### Computed values for crystals that contain tin: mean nearest-neighbour distance and Young's modulus

Listed here are 6 crystals that contain tin with their mean nearest-neighbour distance and Young's modulus, all calculated with PBE using CP2K.

| crystal | mean nearest-neighbour distance (Å) | Young's modulus (GPa) |
|---|---|---|
| Hf2GeSn (R3m) | 2.800 | 105 |
| Si2Ge3Sn3 (Cm) | 2.568 | 86 |
| Si3Sn (P-4m2) | 2.456 | 117 |
| SiSn2Pb (P3m1) | 2.714 | 52 |
| Y6SnPb (P4/mmm) | 3.430 | 60 |
| HfSn3C4 (P-43m) | 2.192 | 168 |

The largest mean nearest-neighbour distance in the table belongs to Y6SnPb, at 3.430 Å, and the smallest to HfSn3C4, at 2.192 Å. There is a general tendency for a larger mean nearest-neighbour distance to be accompanied by a lower Young's modulus. Compare Hf2GeSn with Si2Ge3Sn3: the mean nearest-neighbour distance is 2.800 Å for Hf2GeSn and 2.568 Å for Si2Ge3Sn3, so larger for Hf2GeSn, whereas the Young's modulus of Hf2GeSn, 105 GPa, is higher than that of Si2Ge3Sn3, 86 GPa.